**Calculated density and mean nearest-neighbour distance of crystals of three elements**

Below are 12 crystals of three elements. Their density and mean nearest-neighbour distance were calculated with optB88-vdW. The program was SIESTA 5.4.2. Note the difference between the columns. The mean atomic mass follows from the formula, not from the calculations.

```
crystal           density (g/cm³)  mean nearest-neighbour distance (Å)  mean atomic mass (u)
ScAlN2 (P3m1)                 3.3                               1.9718                 24.99
Sc4AlN5 (I4/m)                4.2                               2.1775                 27.68
CrPS4 (C2/m)                  2.8                               2.1505                 35.20
K4Sb2O5 (Amm2)                3.4                               2.2527                 43.63
Zr5VN6 (C2/m)                 6.9                               2.2437                 49.26
Zn2SeS (F-43m)                4.7                               2.3837                 60.45
Zn6Se5S (Cm)                  4.8                               2.4560                 68.27
ZrW4N5 (I4/m)                13.5                               2.1208                 89.66
In7Sb3P4 (R3m)                4.9                               2.6692                 92.35
In2SbAs (P3m1)                5.3                               2.7447                106.58
Ba2TeS (P4/mmm)               4.7                               3.3788                108.58
Pt2SiGe (P2_1/m)             12.3                               2.4787                122.72
```

The density ranges from 2.8 g/cm³ for CrPS4 to 13.5 g/cm³ for ZrW4N5. As a rule, a higher mean atomic mass goes with a higher density in this table. Not every pair follows the trend. For Ba2TeS, the mean atomic mass is 108.58 u and the density is 4.7 g/cm³. For Zr5VN6, they are 49.26 u and 6.9 g/cm³. So Ba2TeS has the higher mean atomic mass but the lower density. The atoms of Ba2TeS are heavier than those of Zr5VN6. Yet Ba2TeS has the lower density. The reason is the volume per atom: 38.61 Å³ for Ba2TeS, 11.81 Å³ for Zr5VN6. The extra volume more than makes up for the heavier atoms.